Calculated volume per atom, formation energy and degree of spin polarisation near the Fermi level for crystals of space group P4/mmm

Below you'll find 9 crystals of space group P4/mmm with their volume per atom, formation energy and degree of spin polarisation near the Fermi level. These are calculated values. The method was PBEsol, run in VASP 6.6.1. The mean atomic mass was not calculated. It is read off from the formula of each crystal.

| crystal | volume per atom (Å³) | formation energy (eV/atom) | degree of spin polarisation (%) | mean atomic mass (u) |
|---|---|---|---|---|
| AlInCo6N2 | 10.4 | -0.27 | 19 | 52.3 |
| Na2HfVO4 | 10.2 | -2.17 | 51 | 42.4 |
| BaMnCu2 | 19.1 | 0.36 | 33 | 79.8 |
| Zn2Co6SeC | 12.6 | 0.44 | 41 | 57.5 |
| La2ScFeO6 | 12.0 | -2.95 | 78 | 47.5 |
| CeWPb2S6 | 25.0 | -0.47 | 29 | 93.1 |
| FeNi5PdRe | 11.6 | 0.03 | 34 | 80.2 |
| Y2CoAg | 20.4 | -0.24 | 2 | 86.2 |
| MnFeNi4Pd2 | 11.9 | -0.07 | 39 | 69.8 |

CeWPb2S6 has the largest volume per atom in the table, at 25.0 Å³. Na2HfVO4 has the smallest, at 10.2 Å³. Crystals with a higher mean atomic mass mostly have a larger volume per atom as well. It is a tendency, not a strict rule.

FeNi5PdRe is one case that doesn't fit. Its mean atomic mass of 80.2 u is higher than the 57.5 u of Zn2Co6SeC. Its volume per atom of 11.6 Å³ is smaller than the 12.6 Å³ of Zn2Co6SeC. Similar mean atomic mass doesn't mean similar volume per atom here. BaMnCu2 and FeNi5PdRe have 79.8 u and 80.2 u for the first, and 19.1 Å³ and 11.6 Å³ for the second.